I calculated the densities of states near the Fermi level of 13 crystals that contain gold with LDA, using GPAW 26.7.0, and the values are collected in the table below. The crystal structures I started from were relaxed with rev-vdW-DF2. Keep in mind that the mean atomic mass is not a computed result. It is fixed by the composition.

```json
[
  {"crystal": "LiTaAuBr6", "structure": "R3", "mean atomic mass (u)": 96, "DOS within 0.2 eV of the Fermi level (states/eV per atom)": 0.62},
  {"crystal": "CoAuBi4", "structure": "C2/m", "mean atomic mass (u)": 182, "DOS within 0.2 eV of the Fermi level (states/eV per atom)": 0.62},
  {"crystal": "LiTaAuCl6", "structure": "R3", "mean atomic mass (u)": 66, "DOS within 0.2 eV of the Fermi level (states/eV per atom)": 0.61},
  {"crystal": "CoAuSb4", "structure": "C2/m", "mean atomic mass (u)": 124, "DOS within 0.2 eV of the Fermi level (states/eV per atom)": 0.59},
  {"crystal": "TlAuAsCl", "structure": "P3m1", "mean atomic mass (u)": 128, "DOS within 0.2 eV of the Fermi level (states/eV per atom)": 0.56},
  {"crystal": "LiAuMoCl6", "structure": "R3", "mean atomic mass (u)": 57, "DOS within 0.2 eV of the Fermi level (states/eV per atom)": 0.54},
  {"crystal": "CoAuAs4", "structure": "C2/m", "mean atomic mass (u)": 93, "DOS within 0.2 eV of the Fermi level (states/eV per atom)": 0.54},
  {"crystal": "BeAu2SiC2", "structure": "P-6m2", "mean atomic mass (u)": 76, "DOS within 0.2 eV of the Fermi level (states/eV per atom)": 0.37},
  {"crystal": "AuGe2SbO5", "structure": "P3m1", "mean atomic mass (u)": 60, "DOS within 0.2 eV of the Fermi level (states/eV per atom)": 0.35},
  {"crystal": "AgAuB2C2", "structure": "P-3m1", "mean atomic mass (u)": 58, "DOS within 0.2 eV of the Fermi level (states/eV per atom)": 0.25},
  {"crystal": "AuBiH4", "structure": "Cmmm", "mean atomic mass (u)": 68, "DOS within 0.2 eV of the Fermi level (states/eV per atom)": 0.24},
  {"crystal": "Au2ICl", "structure": "Amm2", "mean atomic mass (u)": 139, "DOS within 0.2 eV of the Fermi level (states/eV per atom)": 0.17},
  {"crystal": "Lu2AlAuSe5", "structure": "P3m1", "mean atomic mass (u)": 108, "DOS within 0.2 eV of the Fermi level (states/eV per atom)": 0.16}
]
```

I looked for a trend between density of states near the Fermi level and mean atomic mass, but the values look scattered. The series CoAuAs4 0.54 states/eV per atom, CoAuSb4 0.59 states/eV per atom, CoAuBi4 0.62 states/eV per atom shows the density of states near the Fermi level growing steadily as the element moves down the group. Keep in mind that a calculation like this does not show whether each crystal can be made, and a few exist only on paper.